The table below lists the formation energy, band gap and mean nearest-neighbour distance of 6 crystals of space group I-4 that contain arsenic, all calculated with PBEsol in CP2K.

```
crystal     formation energy (eV/atom)  band gap (eV)  mean nearest-neighbour distance (Å)
Ga4InAs5                        -0.273          0.000                                 2.49
Cd2SiGeAs4                      -0.057          0.000                                 2.47
TlGe2AsN4                        0.443          0.000                                 2.02
Mg2GeSnAs4                      -0.207          0.392                                 2.54
Zn2SiGeAs4                      -0.126          0.420                                 2.42
Al4GaAs5                        -0.398          1.424                                 2.48
```

TlGe2AsN4 has the highest formation energy in the table at 0.443 eV/atom, and Al4GaAs5 the lowest at -0.398 eV/atom. Mean nearest-neighbour distance and formation energy tend to move in opposite directions here. The crystals with a larger mean nearest-neighbour distance mostly show a lower formation energy. Compare Mg2GeSnAs4 and Al4GaAs5: Mg2GeSnAs4 has a mean nearest-neighbour distance of 2.54 Å and Al4GaAs5 one of 2.48 Å, so Mg2GeSnAs4 has the larger mean nearest-neighbour distance. Its formation energy is higher, though: -0.207 eV/atom for Mg2GeSnAs4, -0.398 eV/atom for Al4GaAs5. Cd2SiGeAs4 and Al4GaAs5 have nearly the same mean nearest-neighbour distance (2.47 Å and 2.48 Å) but clearly different values of formation energy: -0.057 eV/atom and -0.398 eV/atom.